Each row of the table is one of 8 crystals that contain aluminium. The columns give the effective electron mass and volume per atom. These are results of PBE calculations in VASP 6.6.1.

| crystal | electron mass (mₑ) | volume per atom (Å³) |
|---|---|---|
| ScAl3B2N6 (P3m1) | 2.5 | 9.7 |
| Sc2Al3GaN6 (C2/m) | 0.5 | 9.8 |
| YAl2N3 (Immm) | 0.4 | 10.8 |
| AlGa2N3 (P3m1) | 0.2 | 11.4 |
| Al3GaIn2N6 (P31c) | 0.2 | 12.5 |
| YSc2AlIn2N6 (Cm) | 0.3 | 14.9 |
| AlCuSe2 (I-42d) | 0.1 | 22.3 |
| Al3In3As5P (P3m1) | 0.1 | 25.9 |

Al3In3As5P has the largest volume per atom, with 25.9 Å³. ScAl3B2N6 has the smallest, with 9.7 Å³. As a rule, a larger volume per atom goes with a smaller effective electron mass in this table.

The tendency does not hold for YSc2AlIn2N6 and AlGa2N3. The volume per atom of YSc2AlIn2N6 is 14.9 Å³, that of AlGa2N3 is 11.4 Å³. The effective electron mass of YSc2AlIn2N6 is 0.3 mₑ, that of AlGa2N3 is 0.2 mₑ, so it is larger for YSc2AlIn2N6. Group the crystals by whether they contain gallium. There are 3 that do, with a mean volume per atom of 11.2 Å³. The others have a mean volume per atom of 16.7 Å³. Compare ScAl3B2N6 with Sc2Al3GaN6. The volume per atom is almost equal, 9.7 Å³ against 9.8 Å³. The effective electron mass is not, 2.5 mₑ against 0.5 mₑ.